### Films that contain nickel and their surface energy, mean nearest-neighbour distance and density of states near the Fermi level

Here we look at 12 films that contain nickel. For each one, LDA calculations in VASP gave the surface energy, mean nearest-neighbour distance and density of states near the Fermi level shown in the table.

| crystal | crystal structure | film | surface energy (J/m²) | mean nearest-neighbour distance (Å) | DOS within 0.2 eV of the Fermi level (states/eV per atom) |
|---|---|---|---|---|---|
| CoNiSi2(010) | Pmn2_1 | 15.4 Å | 3.095 | 2.24 | 0.55 |
| Ni3Sn4(001) | C2/m | 5.0 Å | 1.094 | 2.51 | 0.69 |
| Al6NiRu(11-20) | P-6m2 | 8.4 Å | 1.396 | 2.43 | 0.34 |
| AlNi2Bi(100) | Pmn2_1 | 3.9 Å | 1.291 | 2.35 | 0.73 |
| InNi(10-10) | P6/mmm | 10.4 Å | 1.656 | 2.51 | 0.70 |
| Al5Ni2Cu2Pt(11-20) | P3m1 | 6.0 Å | 1.710 | 2.40 | 0.46 |
| Ni2SiGe(010) | Pmc2_1 | 16.8 Å | 2.382 | 2.26 | 0.41 |
| InNiCu(11-20) | P3m1 | 6.3 Å | 1.352 | 2.50 | 0.53 |
| FeNi3(111) | Cu3Au type | 8.0 Å | 2.544 | 2.39 | 0.88 |
| Fe2CoNi(110) | P4/mmm | 3.4 Å | 3.101 | 2.37 | 1.36 |
| NiGe(010) | Pnma | 5.1 Å | 1.814 | 2.29 | 0.46 |
| ZrNiGe2(100) | Pmn2_1 | 5.9 Å | 1.573 | 2.47 | 0.53 |

Among these crystals, Al6NiRu(11-20) has the lowest density of states near the Fermi level (0.34 states/eV per atom) and Fe2CoNi(110) the highest (1.36 states/eV per atom). Compare the surface energy and density of states near the Fermi level columns: no clear pattern links them. With 3.095 J/m² and 3.101 J/m², CoNiSi2(010) and Fe2CoNi(110) are close in surface energy, yet their density of states near the Fermi level is quite different, 0.55 states/eV per atom and 1.36 states/eV per atom.